### On the band gaps of crystals of four elements

The following table lists 12 crystals of four elements together with their band gaps, values that were obtained from HSE06@PBE calculations carried out in GPAW 26.7.0. Before these calculations were carried out, the crystal structures had been relaxed with a different method, r2SCAN. The column of mean atomic masses stands apart from the rest, as these values follow from the formula rather than from the calculations.

\begin{tabular}{lrrr}
\hline
crystal & structure & band gap (eV) & mean atomic mass (u) \\
\hline
SrHfSi3O9 & P-6c2 & 6.59 & 35.3 \\
MgZr2ZnO6 & Cm & 4.83 & 36.8 \\
HfTeH2O6 & R-3 & 4.80 & 40.4 \\
SrCaZr2O6 & P4/mmm & 5.21 & 40.6 \\
Y2AlInO6 & R3 & 5.47 & 41.6 \\
Ga2InBP4 & P3m1 & 0.83 & 48.6 \\
LuAl2BiO6 & P4/mmm & 4.40 & 53.4 \\
BaCaHf2O6 & I-42m & 5.90 & 63.0 \\
BaSn2PbO6 & Pmm2 & 2.64 & 67.8 \\
CaHf2PbO6 & I-42m & 4.75 & 70.0 \\
CdSnTeSe & Ima2 & 0.57 & 109.4 \\
CsYHgSe3 & Cmcm & 2.30 & 109.9 \\
\hline
\end{tabular}

Within this set, SrHfSi3O9 has the largest band gap, at 6.59 eV, whereas CdSnTeSe has the smallest band gap, at 0.57 eV. On the whole, crystals with a larger band gap tend to have a lower mean atomic mass, although the tendency is not without exceptions. The comparison between BaCaHf2O6 and HfTeH2O6 does not fit this picture. The band gap of BaCaHf2O6 is 5.90 eV, larger than the 4.80 eV of HfTeH2O6, but the mean atomic mass of BaCaHf2O6 is higher, at 63.0 u compared with 40.4 u. The comparison of CaHf2PbO6 with Ga2InBP4 gives a further exception. Here the larger band gap belongs to CaHf2PbO6 (4.75 eV, against 0.83 eV for Ga2InBP4), while the mean atomic mass of CaHf2PbO6, at 70.0 u, is higher than the 48.6 u found for Ga2InBP4. MgZr2ZnO6 and CaHf2PbO6 have nearly the same band gap, 4.83 eV and 4.75 eV, yet their values of mean atomic mass differ clearly, at 36.8 u and 70.0 u. The mean band gap is 4.95 eV among the 9 crystals that contain oxygen and 1.23 eV among those that do not.

Calculations of this kind cannot show whether all of these crystals can actually be made, and some of them exist only on paper.